## Calculated volume per atom, density and minimum direct gap of crystals that contain sulfur

This entry collects volume per atom, density and minimum direct gap for 9 crystals that contain sulfur. The values come from rev-vdW-DF2 calculations carried out in VASP. The mean atomic mass is not a calculated result but follows directly from the formula.

| crystal | structure | volume per atom (Å³) | density (g/cm³) | minimum direct gap (eV) | mean atomic mass (u) |
|---|---|---|---|---|---|
| Ga4TeSe2S | P3m1 | 25.631 | 4.83 | 0.26 | 74.56 |
| GeSnSb8S14 | P2/m | 23.892 | 4.67 | 0.28 | 67.26 |
| ZrPbS4 | P3m1 | 23.538 | 5.02 | 0.59 | 71.11 |
| ZrSn2S6 | C2/m | 23.049 | 4.17 | 0.72 | 57.89 |
| MgSn2S3 | P4/nmm | 25.748 | 3.85 | 0.74 | 59.65 |
| SrGeS2 | Pmc2_1 | 23.161 | 4.02 | 0.99 | 56.09 |
| WSeS | Pm | 19.310 | 8.45 | 1.19 | 98.29 |
| ZrS3 | P2_1/m | 20.710 | 3.76 | 1.19 | 46.85 |
| BPS4 | I222 | 21.345 | 2.20 | 1.95 | 28.34 |

The volume per atom is largest for MgSn2S3, at 25.748 Å³, and smallest for WSeS, at 19.310 Å³. Crystals with a larger minimum direct gap generally have a smaller volume per atom, though not without exception. The tendency does not hold for MgSn2S3 and GeSnSb8S14. Although MgSn2S3 has a larger minimum direct gap (0.74 eV, against 0.28 eV for GeSnSb8S14), its volume per atom of 25.748 Å³ is larger than the 23.892 Å³ of GeSnSb8S14.